Using PBE within CP2K, we calculated the volume per atom and minimum optical phonon frequency of 11 crystals that contain palladium. The results are collected in the table. Unlike the other columns, the mean atomic mass is determined by the formula alone and not by the calculations.

| crystal | mean atomic mass (u) | volume per atom (Å³) | min. optical phonon at Γ (cm⁻¹) |
|---|---|---|---|
| Li2AlPd (F-43m) | 37 | 14.291 | 194.2 |
| Al2CuPd (P-3m1) | 56 | 16.353 | 133.3 |
| AuPd2 (Immm) | 137 | 16.238 | 97.3 |
| PdSe (NiAs type) | 93 | 18.941 | 86.1 |
| PdSb (NiAs type) | 114 | 21.675 | 83.0 |
| AuPdSn2 (P-3m1) | 135 | 22.474 | 67.3 |
| La2PdPtBi2 (R3m) | 166 | 28.494 | 56.5 |
| ZrPdSi2 (P4/mmm) | 63 | 15.941 | 38.0 |
| Cs2PdC2 (P-3m1) | 79 | 31.165 | 24.1 |
| HgPdPb4 (I422) | 189 | 27.358 | 16.9 |
| KAgPdBr4 (Pmmm) | 82 | 31.547 | -35.5 |

The highest minimum optical phonon frequency in the table, 194.2 cm⁻¹, belongs to Li2AlPd, and the lowest, -35.5 cm⁻¹, to KAgPdBr4. The data indicate an inverse tendency: where the volume per atom is larger, the minimum optical phonon frequency is mostly lower. One departure from the trend concerns PdSe and ZrPdSi2: the volume per atom of PdSe is larger (18.941 Å³ versus 15.941 Å³), yet its minimum optical phonon frequency (86.1 cm⁻¹) is higher than that of ZrPdSi2 (38.0 cm⁻¹). With PBE, calculated volumes generally exceed measured ones by a small margin, and the densities are accordingly somewhat low. Negative entries in the table of phonon frequencies correspond to imaginary frequencies. Their presence shows that the structure, as given, is unstable.